Density of states near the Fermi level and defect formation energy of point defects in crystals that contain titanium

For 11 point defects in crystals that contain titanium, the density of states near the Fermi level and defect formation energy given below were obtained from PBE calculations performed with Quantum ESPRESSO 7.5.

\begin{tabular}{lrrrr}
\hline
crystal & crystal structure & defect & DOS within 0.4 eV of the Fermi level (states/eV per atom) & defect formation energy (eV) \\
\hline
Hf3TiN4 & I4/mmm & C interstitial, cell of 33 atoms & 0.3 & 4.2 \\
ZrTiSi2 & Pmn2\_1 & Si interstitial, cell of 33 atoms & 0.4 & 3.5 \\
Ti2GaAs3 & P-6m2 & As vacancy (6-fold site), cell of 23 atoms & 0.6 & 3.2 \\
HfTi2N3 & P-3m1 & Ti vacancy, cell of 23 atoms & 0.3 & 3.1 \\
TiReGe & P-62m & Ge vacancy (6-fold site), cell of 26 atoms & 0.6 & 2.8 \\
ZrTi2N3 & P-3m1 & N vacancy (next to 6 Ti), cell of 23 atoms & 0.4 & 2.6 \\
HfTiW4 & F-43m & W-on-Hf antisite, cell of 24 atoms & 0.5 & 1.6 \\
ZrTiC2 & R-3m & O interstitial, cell of 29 atoms & 0.2 & 1.1 \\
Ti4H5 & P-42m & H vacancy (site 1 of 3), cell of 35 atoms & 0.6 & 0.9 \\
HfTiSi4 & Amm2 & Si vacancy (site 1 of 4), cell of 29 atoms & 0.3 & 0.7 \\
Zr3TiN4 & Pm-3m & Zr-on-Ti antisite, cell of 32 atoms & 0.4 & -0.4 \\
\hline
\end{tabular}

A comparison of the density of states near the Fermi level with the defect formation energy reveals no clear trend for the crystals listed. The defect formation energy ranges from −0.4 eV for the Zr-on-Ti antisite in Zr3TiN4 to 4.2 eV for the C interstitial in Hf3TiN4.